Here we look at 12 crystals of space group I-4m2. For each one, the table gives the mean nearest-neighbour distance and transverse speed of sound, calculated with PET-MAD-S 1.6+D3(BJ) using UPET.

| crystal | mean nearest-neighbour distance (Å) | transverse speed of sound (km/s) |
|---|---|---|
| Hg7Se2S5 | 2.5757 | 1.23 |
| MgScSe2I | 2.6564 | 1.94 |
| In5SbAs4 | 2.6521 | 2.03 |
| AlGa3In4Sb8 | 2.7010 | 2.06 |
| Al3GaIn4Sb8 | 2.7038 | 2.09 |
| Mg3Te2S | 2.6276 | 2.17 |
| Ga3In2SbAs4 | 2.5323 | 2.35 |
| GaIn2As2N | 2.3319 | 2.50 |
| Ga3In2N5 | 1.9955 | 3.54 |
| Ga8P5N3 | 2.1087 | 3.62 |
| Y2ScInN4 | 2.3059 | 4.35 |
| Si4PbC5 | 1.9309 | 5.07 |

There is a tendency here: a larger mean nearest-neighbour distance usually goes along with a lower transverse speed of sound. The trend is not followed by Al3GaIn4Sb8 and Hg7Se2S5. The mean nearest-neighbour distance of Al3GaIn4Sb8 is larger (2.7038 Å, against 2.5757 Å for Hg7Se2S5), while the transverse speed of sound of Al3GaIn4Sb8, at 2.09 km/s, is higher than the 1.23 km/s of Hg7Se2S5.

Y2ScInN4 and Ga3In2N5 are another exception: Y2ScInN4 has the larger mean nearest-neighbour distance (2.3059 Å against 1.9955 Å), yet its transverse speed of sound is higher than that of Ga3In2N5 (4.35 km/s against 3.54 km/s). GaIn2As2N and Y2ScInN4 have nearly the same mean nearest-neighbour distance (2.3319 Å and 2.3059 Å), but clearly different values of the transverse speed of sound: 2.50 km/s and 4.35 km/s.